I calculated the distance to the site's neighbours, gap between filled and empty levels and change in volume per atom of 12 point defects in crystals that contain zirconium with r2SCAN, using the unnamed plane-wave code, and put the results in the table below.

| crystal | crystal structure | defect | mean distance to neighbours (Å) | gap between filled and empty levels (eV) | change in volume (%) |
|---|---|---|---|---|---|
| ZrGeO4 | P4/nbm | Bi-doped, cell of 24 atoms | 2.0941 | 0.232 | 5.6 |
| BaZrO3 | cubic perovskite | Br-doped, cell of 40 atoms | 2.5190 | 0.000 | 3.3 |
| LiZrAlPd | F-43m | Y-doped, cell of 32 atoms | 2.8148 | 0.000 | 1.6 |
| Ba2ZrHfO6 | P4/mmm | 8.33% F | 2.2586 | 0.000 | 1.0 |
| ZrSiS | P4/nmm | 25% Ga | 2.6905 | 0.000 | 0.9 |
| Zr3TiO8 | P-43m | Hf-doped, cell of 48 atoms | 1.9925 | 3.952 | 0.7 |
| Zr2HfTiO8 | C222 | Sb-doped, cell of 36 atoms | 2.0553 | 0.288 | 0.0 |
| SrZrTeO6 | P312 | Hf-doped, cell of 54 atoms | 2.0890 | 3.434 | −0.1 |
| Zr3HfO8 | I-42m | Nb-doped, cell of 48 atoms | 2.0037 | 0.407 | −0.3 |
| ZrO2 | I4_1/amd | 25% F | 2.1946 | 0.000 | −0.4 |
| Ba2ZrO4 | I4/mmm | Ta-doped, cell of 35 atoms | 2.0215 | 0.000 | −0.9 |
| Ba2ZrSnO6 | Fm-3m | Al-doped, cell of 40 atoms | 1.9905 | 0.000 | −1.7 |

Bi-doped ZrGeO4 has the largest change in volume per atom in the table at 5.6 %, and Al-doped Ba2ZrSnO6 has the smallest change in volume per atom at −1.7 %. I see a tendency for a larger change in volume per atom to come with a larger distance to the site's neighbours, with a few entries that don't follow it. One case that doesn't fit is Bi-doped ZrGeO4 compared with ZrSiS with 25% Ga. The change in volume per atom of Bi-doped ZrGeO4 is 5.6 % and that of ZrSiS with 25% Ga is 0.9 %, but the distance to the site's neighbours of Bi-doped ZrGeO4 (2.0941 Å) is smaller than the 2.6905 Å of ZrSiS with 25% Ga.